# Young's modulus and volume per atom of crystals of three elements

Each row is one of 14 crystals of three elements, and the columns give its Young's modulus and volume per atom as calculated with MACE-MPA-0+D3(BJ) using MACE.

| crystal | structure | Young's modulus (GPa) | volume per atom (Å³) |
|---|---|---|---|
| As2Se2S | Cm | 34.86 | 23.567 |
| Ge2SnS6 | C2 | 37.64 | 23.706 |
| Sb2Te2Se | Pm | 42.78 | 29.767 |
| InBi3S6 | R3m | 43.94 | 24.924 |
| NbCuO3 | R-3 | 48.83 | 11.613 |
| ZrSnS4 | Imma | 64.03 | 23.006 |
| HfSn3S8 | C2/m | 64.51 | 22.058 |
| Li7Ag2N3 | R-3m | 100.87 | 11.347 |
| GaAlP2 | P3m1 | 111.74 | 20.348 |
| Hf3Si3N8 | C2 | 145.11 | 11.535 |
| Zn3Be2O5 | Imm2 | 168.84 | 9.689 |
| Sc5GaN6 | P-6m2 | 197.84 | 12.778 |
| ZrGeO4 | P4/nbm | 200.31 | 10.572 |
| HfGeO4 | Pc | 221.62 | 10.519 |

Where the Young's modulus is higher, the volume per atom is usually smaller. Li7Ag2N3 and Sc5GaN6 break the rule: Sc5GaN6 has a higher Young's modulus (197.84 GPa against 100.87 GPa) and still a larger volume per atom (12.778 Å³ against 11.347 Å³).

The highest Young's modulus in the table belongs to HfGeO4 (221.62 GPa), the lowest to As2Se2S (34.86 GPa). Averaged over the 5 crystals that contain sulfur, the Young's modulus is 49.00 GPa. The remaining crystals average 137.55 GPa.